# Gap between filled and empty levels and maximum atomic spin moment across point defects in crystals that contain silicon

We run WC calculations in Quantum ESPRESSO 7.5 on 8 point defects in crystals that contain silicon and collect their gap between filled and empty levels and maximum atomic spin moment in the table below. The geometry comes from another method: we relax each crystal structure with PBE before computing anything else.

| crystal | crystal structure | defect | gap between filled and empty levels (eV) | max. spin moment of an atom (μB) |
|---|---|---|---|---|
| TiPtSi | half-Heusler | Ti-on-Pt antisite, cell of 24 atoms | 0.00 | 1.05 |
| HfSi3O8 | P2 | Si vacancy (site 3 of 3), cell of 23 atoms | 0.00 | 0.42 |
| Si3N4 | P31c | N interstitial, cell of 29 atoms | 0.61 | 0.24 |
| ZrSiO4 | F-43m | Si vacancy, cell of 23 atoms | 0.00 | 0.30 |
| HfSiO4 | Cmmm | Si vacancy, cell of 23 atoms | 0.00 | 0.45 |
| ZrSi5N8 | I-4 | V-doped, cell of 28 atoms | 0.11 | 0.65 |
| LuTaSi2O8 | I-4 | Si vacancy (site 1 of 2), cell of 23 atoms | 0.64 | 0.64 |
| MgZnSi2N4 | P2_1 | 6.25% C | 0.65 | 0.34 |

If we plot gap between filled and empty levels against maximum atomic spin moment for these crystals, we get no clear pattern. For V-doped ZrSi5N8 we find a maximum atomic spin moment of 0.65 μB and a gap between filled and empty levels of 0.11 eV. For the Si vacancy in LuTaSi2O8 the maximum atomic spin moment is about the same, 0.64 μB, but the gap between filled and empty levels is clearly different, 0.64 eV. Of all these crystals, the N interstitial in Si3N4 shows the smallest maximum atomic spin moment at 0.24 μB, while the Ti-on-Pt antisite in TiPtSi reaches 1.05 μB, the largest maximum atomic spin moment here.